Listed: density, formation energy and volume per atom of 7 crystals of four elements. All values were calculated with PBEsol in GPAW 26.7.0.

```
crystal      structure  density (g/cm³)  formation energy (eV/atom)  volume per atom (Å³)
In4B4Bi5As3       Pmm2              7.4                       0.455                24.921
YTaWMo3            R3m             11.5                       0.093                17.887
Ga3In2SbAs4         Cm              5.5                      -0.220                26.047
NaScInHg        P4/nmm              7.2                      -0.285                21.953
MgTiIn2O6       P4/mmm              5.8                      -1.702                11.430
LaV2InO8         I-4m2              4.9                      -2.457                13.595
Ba2LuRuO6        Fm-3m              7.7                      -2.524                13.991
```

Crystals with a larger volume per atom mostly have a higher formation energy as well. Against the tendency, the formation energy of Ba2LuRuO6 is lower than that of MgTiIn2O6 (-2.524 eV/atom against -1.702 eV/atom), although Ba2LuRuO6 has the larger volume per atom (13.991 Å³ against 11.430 Å³).